For 9 crystals that contain hafnium, the volume per atom and minimum direct gap were calculated with LDA, using ABINIT, and are given below.

\begin{tabular}{lrrr}
\hline
crystal & structure & volume per atom (Å³) & minimum direct gap (eV) \\
\hline
HfO2 & P4\_2/nmc & 10.4 & 4.74 \\
HfSnO4 & Cmmm & 11.9 & 2.47 \\
ZrHf3O8 & P2/m & 12.1 & 3.79 \\
SrCaHf2O6 & Imm2 & 12.6 & 4.12 \\
HfPbO3 & cubic perovskite & 13.4 & 2.41 \\
BaSrHf2O6 & P4/mmm & 13.6 & 3.83 \\
HfS2 & CdI2 type & 20.6 & 1.59 \\
HfS2 & P6\_3mc & 21.0 & 1.74 \\
HfSiO4 & F-43m & 22.3 & 4.79 \\
\hline
\end{tabular}

The minimum direct gap and the volume per atom appeared unrelated across the table.